For this table we took 11 crystals that contain vanadium and ran SevenNet-l3i5 calculations in SevenNet 0.13.0 to get their minimum optical phonon frequency and shear modulus.

```
crystal	min. optical phonon at Γ (cm⁻¹)	shear modulus (GPa)
TiTaVC3 (Imm2)	123	169.75
TiTa2V2C5 (I4/mmm)	95	165.18
TiVCN (P4/mmm)	146	149.42
Ta3VCN3 (P3m1)	72	144.44
HfVN2 (P-6m2)	166	119.33
Hf3V2N5 (Immm)	55	85.09
NbV3O8 (Cmmm)	-73	65.14
VFeNi3Pd3 (P-4m2)	69	61.23
VFe3N (Pm-3m)	-124	53.77
VAl3N (Pm-3m)	-119	29.18
HfV3O8 (Pm)	26	21.03
```

As a tendency rather than a strict rule, the crystals with the higher shear moduli also had the higher minimum optical phonon frequencies. Take TiTa2V2C5 and HfVN2. TiTa2V2C5 had a higher shear modulus (165.18 GPa vs. 119.33 GPa) but a lower minimum optical phonon frequency (95 cm⁻¹ vs. 166 cm⁻¹), which went against the trend.

We saw the same thing again with VFe3N and HfV3O8. Of the two, VFe3N had the higher shear modulus (53.77 GPa versus 21.03 GPa), and still it had the lower minimum optical phonon frequency, -124 cm⁻¹ versus 26 cm⁻¹. The 4 crystals that contain carbon had a mean shear modulus of 157.20 GPa, compared with 62.11 GPa for the others. As we went through the phonon table, we read each negative frequency as an imaginary one. That pointed to a structure that was not stable in this form. We should keep in mind that calculations of this kind do not settle whether all of these crystals can be made. Some are known only on paper.